Tabulated elastic constants C13 for crystals that contain phosphorus

Collected below are the elastic constants C13 of 13 crystals that contain phosphorus, obtained from PBE calculations carried out with the unnamed plane-wave code. Strictly speaking, the mean atomic mass is not an outcome of the calculations but a consequence of the composition given by the formula.

| crystal | structure | C13 (GPa) | mean atomic mass (u) |
|---|---|---|---|
| Hf2Sn2PI | P4mm | 50.0 | 125 |
| NiPb3P4 | I-42m | 43.7 | 101 |
| In2AsP | R3m | 28.8 | 84 |
| In5AsP4 | R3m | 30.6 | 77 |
| AlInSbP | R3m | 27.3 | 74 |
| Ge3Sn3P8 | R-3m | 53.8 | 59 |
| ZnGeP2 | I-42d | 52.1 | 50 |
| Ga4P3N | R3m | 42.3 | 48 |
| Mg4SiSn3P8 | P3m1 | 28.8 | 46 |
| Al2Ga2AsP3 | R3m | 35.9 | 45 |
| Al6As3P2N | P31m | 40.3 | 39 |
| Al4AsPS3 | P-6m2 | 39.3 | 34 |
| Al5GaP6 | P31m | 39.4 | 33 |

Across these crystals, elastic constant C13 and mean atomic mass appear to vary independently of one another. The 3 crystals that contain indium have a mean elastic constant C13 of 28.9 GPa, compared with 42.6 GPa for the rest.